**A table of crystals that contain zinc with their effective electron mass and formation energy**

For 18 crystals that contain zinc, the effective electron mass and formation energy given below were calculated with PBE using Quantum ESPRESSO. The mean atomic mass was obtained from the chemical formula rather than from the calculations.

| crystal | electron mass (mₑ) | mean atomic mass (u) | formation energy (eV/atom) |
|---|---|---|---|
| ZnSnO3 (R3c) | 0.18 | 46.42 | -1.493 |
| MgZn4SeS4 (R3m) | 0.17 | 49.30 | -0.878 |
| Zn2GaIn3O8 (Cm) | 0.16 | 48.07 | -1.546 |
| MgZnGeSnN4 (P1) | 0.15 | 42.13 | -0.244 |
| Mg3Zn2CdO6 (Cm) | 0.26 | 34.34 | -1.934 |
| ZnTe (wurtzite) | 0.08 | 96.49 | -0.451 |
| Mg3Zn4O7 (R3m) | 0.25 | 31.89 | -1.919 |
| MgZnSi2O6 (Cm) | 0.36 | 24.18 | -2.296 |
| ZnCdSiS4 (Imma) | 0.16 | 47.73 | -0.494 |
| ZnCdHgS3 (Cm) | 0.08 | 79.09 | -0.517 |
| Mg4ZnS5 (C2/m) | 0.36 | 32.29 | -1.248 |
| MgZn3O4 (Pm) | 0.21 | 35.56 | -1.720 |
| ZnAl4CdO8 (F-43m) | 0.32 | 29.55 | -2.481 |
| KNaZn2F6 (Fm-3m) | 0.45 | 30.68 | -2.531 |
| NbVZnCdO7 (P1) | 1.82 | 39.42 | -2.079 |
| MgZnGe4O10 (Amm2) | 0.26 | 33.76 | -1.668 |
| VZn4AlO8 (P2/m) | 0.88 | 33.39 | -1.805 |
| Zn2Al2O5 (P6_3/mmc) | 0.30 | 29.41 | -2.200 |

Comparing any two crystals, the one with the higher mean atomic mass usually has the higher formation energy too. The tendency does not hold for NbVZnCdO7 and Mg4ZnS5. Although NbVZnCdO7 has the higher mean atomic mass, 39.42 u compared with 32.29 u, its formation energy of -2.079 eV/atom is lower than the -1.248 eV/atom of Mg4ZnS5. The formation energy ranges from -2.531 eV/atom for KNaZn2F6 to -0.244 eV/atom for MgZnGeSnN4. Averaged over the 11 crystals that contain oxygen, the formation energy is -1.922 eV/atom. For the remaining crystals the mean is -0.909 eV/atom.